Longitudinal speed of sound and effective electron mass across crystals of space group P1

Unnamed-code calculations at the PBE level gave the longitudinal speed of sound and effective electron mass of the 11 crystals of space group P1 listed here.

```
crystal      longitudinal speed of sound (km/s)  electron mass (mₑ)
Y2Al2GaInN6                                 6.7               0.365
Li2CuWMoO8                                  4.8               1.297
Zn4Si3GeN8                                  7.6               0.288
Al3GaIn2N6                                  7.4               0.208
In4AsPO10                                   4.8               0.556
Si14Ge4SnC                                  7.0               0.286
Si9Ge3N16                                   9.9               0.496
Ga4Te5S                                     2.9               0.166
Ca2Al7GaO14                                 7.5               0.427
Al2In4As5P                                  4.5               0.029
SiGeSnO6                                    3.9               0.500
```

There is no evident relation between effective electron mass and longitudinal speed of sound in these data. Li2CuWMoO8 has the largest effective electron mass in the table (1.297 mₑ), and Al2In4As5P has the smallest (0.029 mₑ).